**Crystals of space group P-6m2: calculated density of states near the Fermi level and volume per atom**

Below we give the density of states near the Fermi level and volume per atom for 6 crystals of space group P-6m2, as calculated with HISS in the unnamed code. The mean atomic mass column reflects the composition only and is not a result of the calculations. These calculations do not show whether all of these crystals can be made, and some of them exist only on paper.

| crystal | DOS within 0.2 eV of the Fermi level (states/eV per atom) | mean atomic mass (u) | volume per atom (Å³) |
|---|---|---|---|
| Ti5C2N3 | 0.342 | 30.5 | 9.9 |
| Nb5C2N3 | 0.312 | 53.1 | 10.8 |
| Zr5C2N3 | 0.295 | 52.2 | 12.6 |
| Sr2NiCuSb2 | 0.199 | 90.2 | 25.7 |
| Sr2NiCuAs2 | 0.184 | 74.6 | 21.9 |
| Sr2NiCuP2 | 0.176 | 59.9 | 20.2 |

The table spans volume per atom values between 9.9 Å³, for Ti5C2N3, and 25.7 Å³, for Sr2NiCuSb2. A higher mean atomic mass mostly goes with a larger volume per atom in this set. One exception is Nb5C2N3: its mean atomic mass is higher than that of Zr5C2N3 (53.1 u against 52.2 u), yet its volume per atom is smaller (10.8 Å³ against 12.6 Å³). The 3 crystals that contain carbon have a mean volume per atom of 11.1 Å³, and the remaining ones a mean volume per atom of 22.6 Å³. Along the series Sr2NiCuP2 20.2 Å³, Sr2NiCuAs2 21.9 Å³, Sr2NiCuSb2 25.7 Å³, only one element changes, moving down a group, and the volume per atom rises at each step.